Calculated mean nearest-neighbour distance and density, crystals that contain niobium

The mean nearest-neighbour distance and density given here for 9 crystals that contain niobium came from LDA calculations run in the unnamed plane-wave code. The mean atomic mass was worked out from the formula and was not part of the computed results.

```
crystal    structure  mean atomic mass (u)  mean nearest-neighbour distance (Å)  density (g/cm³)
NbSbTe4        P-6m2                120.84                                2.889              7.4
Ta2Nb4C3        C2/m                 85.51                                2.164             10.5
NbWCN         Pmn2_1                 75.69                                2.170             12.2
Nb2MoN3         Immm                 53.96                                2.150              8.8
Nb4CN3          P3m1                 53.21                                2.171              8.3
NbMoS4         P-6m2                 52.85                                2.413              5.0
Nb2VWO8         P2/m                 45.72                                1.945              7.0
Nb2O5           Pbam                 37.97                                1.840              3.8
NaLiNb2O6         R3                 31.17                                1.945              4.7
```

- NbSbTe4 came out with the largest mean nearest-neighbour distance (2.889 Å), while Nb2O5 had the smallest (1.840 Å).
- Where the mean nearest-neighbour distance was larger, the mean atomic mass was mostly higher too.
- Not every pair followed it. NbMoS4 had a larger mean nearest-neighbour distance than Ta2Nb4C3 (2.413 Å against 2.164 Å), but a mean atomic mass of 52.85 u, which was lower than the 85.51 u of Ta2Nb4C3.

Volumes from LDA are usually slightly smaller than measured ones, which makes the densities slightly too high.